Here we have 7 crystals that contain sulfur, and for each one the table lists the effective electron mass and minimum direct gap, all calculated with PBEsol in GPAW 26.7.0 with local orbitals.

```json
[
  {"crystal": "MgZn2SeS2", "structure": "Imm2", "electron mass (mₑ)": 0.166, "minimum direct gap (eV)": 2.0},
  {"crystal": "Cu5PS4Cl2", "structure": "Amm2", "electron mass (mₑ)": 0.219, "minimum direct gap (eV)": 1.2},
  {"crystal": "Zn4Te2SeS", "structure": "Cm", "electron mass (mₑ)": 0.111, "minimum direct gap (eV)": 0.9},
  {"crystal": "NaBiS2", "structure": "I4_1/amd", "electron mass (mₑ)": 0.141, "minimum direct gap (eV)": 0.9},
  {"crystal": "LiAuH2S2", "structure": "Pm", "electron mass (mₑ)": 0.217, "minimum direct gap (eV)": 0.7},
  {"crystal": "Sn4Se3S5", "structure": "Cm", "electron mass (mₑ)": 0.343, "minimum direct gap (eV)": 0.6},
  {"crystal": "Cd4Te2SeS", "structure": "Cm", "electron mass (mₑ)": 0.059, "minimum direct gap (eV)": 0.4}
]
```

Sorting these crystals by minimum direct gap tells us nothing clear about their effective electron mass.